Listed below are 9 crystals that contain phosphorus together with their mean nearest-neighbour distance, band gap and formation energy. These values were obtained from calculations with revPBE performed in GPAW 26.7.0. The column for the mean atomic mass was determined by the formula of each compound, not by the calculations.

| crystal | structure | mean nearest-neighbour distance (Å) | band gap (eV) | formation energy (eV/atom) | mean atomic mass (u) |
|---|---|---|---|---|---|
| AlGa3P4 | P-43m | 2.4034 | 1.638 | -0.4686 | 45 |
| Al8As7P | Cm | 2.4719 | 1.564 | -0.5105 | 48 |
| GaP | wurtzite | 2.4121 | 1.287 | -0.4058 | 50 |
| AlGa3As2P2 | Amm2 | 2.4407 | 0.958 | -0.4225 | 56 |
| Ga8As3P5 | Pm | 2.4311 | 0.814 | -0.3779 | 59 |
| Al2Ga6As7P | Cm | 2.4812 | 0.547 | -0.3982 | 64 |
| AlGa3Bi2P2 | Amm2 | 2.5477 | 0.000 | -0.1286 | 90 |
| NbP | WC type | 2.5532 | 0.000 | -1.0053 | 62 |
| Sc2PCl3 | P4/mmm | 2.5634 | 0.000 | -1.5385 | 38 |

On the whole, the band gap decreased as the mean nearest-neighbour distance increased, so that crystals with a larger mean nearest-neighbour distance mostly had a smaller band gap. An exception to this tendency was Al8As7P: its mean nearest-neighbour distance was larger than that of Ga8As3P5 (2.4719 Å against 2.4311 Å), yet its band gap was larger (1.564 eV against 0.814 eV).